**Minimum direct gaps of crystals that contain aluminium: calculated values**

The table below lists the minimum direct gaps of 19 crystals that contain aluminium, as they were calculated with LDA in GPAW. Relaxation of the crystal structures had been carried out earlier, with r2SCAN. The column with the mean atomic mass did not come from the calculations but from the formulas. These calculations said nothing about whether all the crystals could actually be made, and several existed only on paper.

| crystal | structure | minimum direct gap (eV) | mean atomic mass (u) |
|---|---|---|---|
| LaYScAlO6 | R3 | 4.29 | 39.57 |
| LaYAl2O6 | Imm2 | 4.01 | 37.78 |
| La2LuAlO6 | P-6m2 | 3.39 | 57.58 |
| LaLuAl2O6 | P2_1/c | 3.21 | 46.38 |
| BaHfAl2O6 | P4/mmm | 2.40 | 46.58 |
| AlP | wurtzite | 2.31 | 28.98 |
| Al3Ga2P5 | Cm | 1.95 | 37.53 |
| YAl2GaN4 | C2/m | 1.91 | 33.58 |
| Al5InN6 | P3m1 | 1.48 | 27.81 |
| Al2SnPbO6 | I-42m | 1.22 | 47.59 |
| AlGa2AsN2 | C222_1 | 0.98 | 44.89 |
| AlSbAs2 | Pmn2_1 | 0.93 | 74.65 |
| Al3InSbP3 | Pmm2 | 0.85 | 51.31 |
| AlB3P2N2 | P3m1 | 0.84 | 18.67 |
| Al6SbAs2P3 | Cm | 0.80 | 43.87 |
| Al6PN5 | Cm | 0.72 | 21.91 |
| AlBP2 | Pmn2_1 | 0.69 | 24.93 |
| Al4PN3 | Pm | 0.52 | 22.62 |
| AlInAs2 | Pmn2_1 | 0.45 | 72.91 |

The minimum direct gap and the mean atomic mass did not show any clear connection here. The minimum direct gap of Al3InSbP3, 0.85 eV, lay close to that of AlB3P2N2, 0.84 eV. Their mean atomic mass, on the other hand, was clearly different: 51.31 u against 18.67 u.